# Effective hole mass and formation energy of crystals that contain sulfur

I calculated the effective hole mass and formation energy of 17 crystals that contain sulfur with r2SCAN in VASP, and the table below lists the results.

| crystal | structure | hole mass (mₑ) | formation energy (eV/atom) |
|---|---|---|---|
| GaAuS2 | I-42d | 0.194 | −0.45 |
| ScAg2BiS4 | P2/m | 0.244 | −0.84 |
| ZnCd2HgS4 | Pc | 0.300 | −0.68 |
| Cd3Se2S | R3 | 0.305 | −0.76 |
| ZnAl4As4S | R3m | 0.338 | −0.70 |
| Mg3HgS4 | P3m1 | 0.518 | −1.29 |
| LaLuS3 | Pnma | 0.527 | −2.46 |
| CsLuS2 | R-3m | 0.543 | −2.09 |
| In2SeS | Pmn2_1 | 0.574 | −0.67 |
| KNbS3 | R3m | 0.664 | −1.18 |
| Pt4Se3S | P-1 | 0.685 | −0.41 |
| Sn4Se3S5 | R3m | 0.717 | −0.46 |
| MgCuAgSiS4 | I-4 | 0.737 | −0.81 |
| SiGeSn2Se4S4 | C2 | 0.857 | −0.46 |
| K2SnBiAsS6 | P3 | 1.067 | −0.74 |
| Au3AsS3 | R3m | 1.327 | 0.26 |
| PbSO3 | P2_1/m | 2.480 | −1.45 |

I find no clear relation between the formation energy and the effective hole mass in this table. PbSO3 has the largest effective hole mass in the table (2.480 mₑ), and GaAuS2 has the smallest effective hole mass (0.194 mₑ).